Calculated band gap, electron affinity and ionisation energy: films with (001) faces

The table below collects the band gap, electron affinity and ionisation energy for 6 films with (001) faces, computed with PBE in GPAW.

```
crystal,crystal structure,film,band gap (eV),electron affinity (eV),ionisation energy (eV)
Hf2Ge3O10(001),–,"7 Å, Hf at the surface",1.4,2.42,3.80
Ge(001),diamond,"7.2 Å, H-capped",1.4,3.65,5.01
Si(001),diamond,"13.7 Å, H-capped",1.0,3.90,4.94
Nb3N5(001),Cmcm,10.3 Å,0.9,3.81,4.75
SnS2(001),Fd-3m,10.5 Å,0.9,5.11,6.01
RuP4(001),P-1,11.7 Å,0.2,4.72,4.96
```

Broadly, crystals with a larger electron affinity have a smaller band gap, though not every pair follows this. Take Si(001) and Nb3N5(001), though. The electron affinity of Si(001) is larger, 3.90 eV to 3.81 eV, but its band gap, at 1.0 eV, is larger than the 0.9 eV of Nb3N5(001).